## Crystals of space group I4/mmm: density, formation energy and mean nearest-neighbour distance

I run PET-OMat-S calculations in UPET for 14 crystals of space group I4/mmm, and the table shows the resulting density, formation energy and mean nearest-neighbour distance. Unlike the other columns, the mean atomic mass follows directly from the formula.

\begin{tabular}{lrrrr}
\hline
crystal & density (g/cm³) & mean atomic mass (u) & formation energy (eV/atom) & mean nearest-neighbour distance (Å) \\
\hline
Au5Pd3 & 16.0 & 163.01 & -0.1014 & 2.864 \\
AuPd3 & 13.5 & 129.06 & -0.0645 & 2.818 \\
BaPd2As2 & 7.7 & 100.00 & -0.7371 & 2.776 \\
AlAu2 & 13.9 & 140.31 & -0.3219 & 2.747 \\
EuGa4 & 6.8 & 86.17 & -0.4536 & 2.726 \\
Mg2Sn2PbS5 & 4.7 & 65.35 & -0.7770 & 2.643 \\
MnFeNi4Pt2 & 12.2 & 91.96 & -0.2127 & 2.604 \\
SrNi2Ge2 & 6.4 & 70.05 & -0.5062 & 2.565 \\
Ni2Pt & 13.8 & 104.16 & -0.0449 & 2.523 \\
LaNi2P2 & 6.8 & 63.65 & -1.0095 & 2.460 \\
HfGa2Co2 & 9.8 & 87.16 & -0.2421 & 2.446 \\
NiPd2Si6 & 5.3 & 48.89 & -0.2477 & 2.436 \\
Zr2W3N5 & 12.1 & 80.40 & -0.6075 & 2.189 \\
Hf2Ti3N5 & 9.0 & 57.06 & -1.7727 & 2.117 \\
\hline
\end{tabular}

On the whole, the mean atomic mass rises with the formation energy: where the formation energy is higher, the mean atomic mass tends to be higher too. NiPd2Si6 and BaPd2As2 go against this: NiPd2Si6 has the higher formation energy (−0.2477 eV/atom against −0.7371 eV/atom), yet its mean atomic mass is lower, 48.89 u against 100.00 u. The formation energy ranges from −1.7727 eV/atom for Hf2Ti3N5 up to −0.0449 eV/atom for Ni2Pt. The crystals that contain gold (3 of them) have a mean formation energy of −0.1626 eV/atom, the others one of −0.6010 eV/atom.